# Table of minimum direct gaps for crystals that contain tin

Calculations with B3LYP in the unnamed code gave minimum direct gaps for 8 crystals that contain tin. The table collects the results. Relaxation of the structures was done separately, with r2SCAN. The mean atomic mass is taken from the formula, not from the calculations.

| crystal | structure | mean atomic mass (u) | minimum direct gap (eV) |
|---|---|---|---|
| Si3SnO8 | C2/m | 27.6 | 5.80 |
| Sr2HfSnO6 | Fm-3m | 56.8 | 6.16 |
| Ba2TiSnO6 | P4/mmm | 53.7 | 3.81 |
| Cu2HgSnSe4 | I-42m | 95.3 | 0.56 |
| Sn2Sb2O7 | Fd-3m | 53.9 | 3.91 |
| Na2La2Sn3O10 | I4/mmm | 49.4 | 3.79 |
| Sn2Bi2O7 | Fd-3m | 69.8 | 4.65 |
| Sn2As2O7 | Fd-3m | 45.4 | 4.00 |

At 6.16 eV, Sr2HfSnO6 has the largest minimum direct gap in the table. At the other end stands Cu2HgSnSe4, with 0.56 eV. Sorting the table by the minimum direct gap does not bring the mean atomic masses into any clear order. The series Sn2As2O7 4.00 eV, Sn2Sb2O7 3.91 eV, Sn2Bi2O7 4.65 eV differs in one element only, taken from one group. The minimum direct gap shows no steady trend along it.